The table lists the maximum gap near the Fermi level and maximum shift of a host atom of 12 point defects in crystals that contain scandium, all calculated with PBE in VASP 6.6.1.

| crystal | crystal structure | defect | max. gap near the Fermi level (eV) | max. shift of a host atom (Å) |
|---|---|---|---|---|
| ScInN2 | R-3m | In-on-Sc antisite, cell of 28 atoms | 1.648 | 0.052 |
| Y9Sc2InN12 | C2/m | Sc-on-Y antisite (site 3 of 4), cell of 24 atoms | 0.510 | 0.062 |
| YSc2InN4 | Pmm2 | Y-on-Sc antisite (site 1 of 2), cell of 32 atoms | 0.751 | 0.068 |
| ScN | rock salt | N vacancy, cell of 31 atoms | 0.262 | 0.075 |
| YScAlN3 | P3m1 | Y-on-Sc antisite, cell of 24 atoms | 0.363 | 0.082 |
| Sc3InN4 | Fmmm | In vacancy, cell of 31 atoms | 0.793 | 0.095 |
| Sc2Te2Se | – | Te-on-Se antisite, sheet, cell of 35 atoms | 0.367 | 0.104 |
| Ba2ScTaO6 | Amm2 | O vacancy (next to 1 Ta), cell of 29 atoms | 1.346 | 0.140 |
| ScAlGaN3 | Imm2 | N vacancy (site 2 of 3), cell of 29 atoms | 1.083 | 0.157 |
| Sc2InN3 | I4/mmm | N vacancy (next to 1 In and 5 Sc), cell of 29 atoms | 0.390 | 0.323 |
| YSc3In2N6 | Pmm2 | N interstitial, cell of 25 atoms | 0.512 | 0.461 |
| ScInS3 | P6_3/mmc | In interstitial, cell of 31 atoms | 0.464 | 1.299 |

The largest maximum gap near the Fermi level in the table belongs to the In-on-Sc antisite in ScInN2 (1.648 eV), the smallest to the N vacancy in ScN (0.262 eV). No clear link between the maximum shift of a host atom and the maximum gap near the Fermi level appears among these crystals.